# Crystals that contain oxygen compared by mean nearest-neighbour distance, band gap and net spin moment per atom

The table lists the mean nearest-neighbour distance, band gap and net spin moment per atom of 6 crystals that contain oxygen, which we calculate with PBEsol in the unnamed code.

```
crystal    structure  mean nearest-neighbour distance (Å)  band gap (eV)  net moment per atom (μB)
NiO             R-3m                                2.060           0.73                       0.0
Ba2CeRuO6      Fm-3m                                2.195           0.00                       0.2
VO2             Pnma                                1.846           0.00                       0.3
ErWO4           Cmmm                                1.987           0.00                       0.3
CdCoO2        P4/nmm                                2.062           0.00                       0.8
Nd2NiO4       I4/mmm                                2.123           0.00                       0.8
```

No consistent trend links the mean nearest-neighbour distance to the band gap among the crystals listed. The band gap separates NiO (0.73 eV) clearly from CdCoO2 (0.00 eV), even though their values of mean nearest-neighbour distance are nearly equal at 2.060 Å and 2.062 Å. With 2.195 Å, Ba2CeRuO6 tops the table in mean nearest-neighbour distance, and VO2 comes last with 1.846 Å.